This entry covers 16 films with (100) faces. Their work function and density of states near the Fermi level come from r2SCAN calculations run in VASP. All calculations start from structures that had already been relaxed with PBE.

\begin{tabular}{lrrrr}
\hline
crystal & crystal structure & film & work function (eV) & DOS within 0.2 eV of the Fermi level (states/eV per atom) \\
\hline
W2Mo(100) & C2/m & 4.8 Å & 4.05 & 1.8 \\
NbMo2(100) & Fmmm & 8.0 Å & 3.93 & 1.0 \\
Y3Al2(100) & P4\_2/mnm & 16.5 Å & 3.27 & 1.0 \\
CeAsS(100) & P4/nmm & 5.9 Å & 4.15 & 0.9 \\
TaRuN(100) & P4/nmm & 4.5 Å & 4.39 & 0.9 \\
FeNi2(100) & I4/mmm & 6.3 Å & 4.22 & 0.8 \\
TiPtSiGe(100) & Pmn2\_1 & 7.2 Å & 4.54 & 0.7 \\
LaRu2P2(100) & I4/mmm & 8.1 Å & 4.14 & 0.6 \\
TaMoN(100) & P4/nmm & 4.6 Å & 4.11 & 0.6 \\
ZrGa3(100) & I4/mmm & 7.8 Å & 4.29 & 0.6 \\
TiAl2(100) & Cmmm & 11.8 Å & 4.25 & 0.6 \\
CuSe2(100) & Pnnm & 12.7 Å & 5.23 & 0.5 \\
PdBi2(100) & I4/mmm & 8.4 Å & 4.27 & 0.5 \\
Ti4NbN5(100) & I4/m & 6.8 Å & 2.92 & 0.5 \\
AlPd4Si3(100) & – & 11 Å, Al at the surface & 4.29 & 0.4 \\
ZrHf5N6(100) & C2/m & 9.7 Å & 3.52 & 0.4 \\
\hline
\end{tabular}

In this table, the density of states near the Fermi level and the work function show no clear relation. Splitting the table helps here: 4 crystals contain nitrogen, with a mean work function of 3.73 eV, against 4.22 eV for the others.